**Results for crystals of space group Pm: Poisson's ratio and maximum zone-centre phonon frequency without LO shift**

This table holds Poisson's ratio and maximum zone-centre phonon frequency without LO shift of 9 crystals of space group Pm, all worked out by calculation in UPET 0.3.1 with PET-OMAD-S.

| crystal | Poisson's ratio | max. phonon at Γ, no LO shift (cm⁻¹) |
|---|---|---|
| Zn2Pb2Te3S | 0.306 | 259 |
| PtIrSiGe | 0.325 | 399 |
| ZrTi3Si3Ge | 0.250 | 437 |
| Ge6Sn2TeSe7 | 0.265 | 189 |
| GaIn3SbN3 | 0.318 | 613 |
| ZrTi3Si4 | 0.230 | 443 |
| Al3GaSb4 | 0.276 | 313 |
| Al4As3P | 0.280 | 403 |
| Ag6AsPS8 | 0.368 | 498 |

The Poisson's ratio and the maximum zone-centre phonon frequency without LO shift appear unrelated across this table. The lowest Poisson's ratio is that of ZrTi3Si4, 0.230. The highest is that of Ag6AsPS8, 0.368.